Computed density and volume per atom of selected crystals of three elements

We computed the density and volume per atom of 17 crystals of three elements with SevenNet-l3i5 in SevenNet. The values are listed below. The mean atomic mass is given for reference. It depends only on the formula and was not computed.

```
crystal    structure  mean atomic mass (u)  density (g/cm³)  volume per atom (Å³)
YAl5N6          P3m1                  25.7             3.61                11.796
LiTi2O4       spinel                  23.8             3.65                10.844
CdZnS2          P3m1                  60.5             4.34                23.145
Al2InN3           Cc                  35.1             4.79                12.184
Co2NiSi6       P-3m1                  38.3             4.93                12.927
LaBO3           Pnma                  39.5             5.20                12.628
AlGa5N6           Cm                  38.3             5.50                11.556
ZrAl6W          C2/m                  54.6             5.60                16.185
TiSnO2           P-6                  49.6             5.64                14.608
Zn3Cd2O5         R3m                  50.1             5.89                14.133
GaIn3N4         P3m1                  58.8             6.50                15.009
MnCoB2         I-4m2                  33.9             7.02                 8.011
LuTaO4          Pnc2                  70.0             9.16                12.682
MnInPd2      Heusler                  95.6             9.60                16.544
Hf3TiC4         R-3m                  78.9            10.94                11.977
Pd3Pt3Si2       Pmmm                 120.1            13.51                14.761
Ta2RuW       Heusler                 161.7            16.21                16.569
```

Looking down the table, one sees that the mean atomic mass mostly follows the density: crystals with a higher density usually have a higher mean atomic mass. MnCoB2 is an exception to this trend: its density is higher than that of CdZnS2 (7.02 g/cm³ against 4.34 g/cm³), yet its mean atomic mass is lower (33.9 u against 60.5 u).

The lower density of CdZnS2 comes from the room its atoms take up: the volume per atom is 23.145 Å³, while that of MnCoB2 is 8.011 Å³. As density is mean atomic mass over volume per atom, this outweighs the heavier atoms of CdZnS2. At the two ends of the range in density are Ta2RuW, with 16.21 g/cm³, and YAl5N6, with 3.61 g/cm³.